Table of films with (100) faces with their computed surface energy and mean nearest-neighbour distance

What you see in the table are the surface energy and mean nearest-neighbour distance of 9 films with (100) faces, calculated with PET-OMat-S using UPET 0.3.1.

| crystal | crystal structure | film | surface energy (J/m²) | mean nearest-neighbour distance (Å) |
|---|---|---|---|---|
| InAg3(100) | I4/mmm | 4.2 Å | 0.7 | 2.9110 |
| Si2GeC(100) | Pmn2_1 | 5.1 Å | 1.2 | 2.0015 |
| CoCu(100) | C2/m | 10.1 Å | 1.7 | 2.4270 |
| Al3In(100) | I4/mmm | 8.4 Å | 0.6 | 2.9512 |
| MgZnO2(100) | Cmmm | 11.8 Å | 2.6 | 1.9466 |
| CrSnO4(100) | Cmmm | 9.8 Å | 1.0 | 1.9584 |
| Ga4InAs5(100) | Imm2 | 6.2 Å | 0.5 | 2.4981 |
| La2CuO4(100) | I4/mmm | 9.9 Å | 0.9 | 2.1601 |
| Cs2CdCl4(100) | I4/mmm | 5.4 Å | 0.1 | 2.8365 |

In general, a higher surface energy comes with a smaller mean nearest-neighbour distance in this table, with some exceptions. InAg3(100) and Ga4InAs5(100) go against the trend. InAg3(100) has the higher surface energy of the two (0.7 J/m² versus 0.5 J/m²), but its mean nearest-neighbour distance of 2.9110 Å is larger than the 2.4981 Å we get for Ga4InAs5(100). Group the crystals into those that contain oxygen, 3 of them, and the others. The mean surface energy is 1.5 J/m² for the first group and 0.8 J/m² for the second. The surface energy is highest for MgZnO2(100) (2.6 J/m²) and lowest for Cs2CdCl4(100) (0.1 J/m²).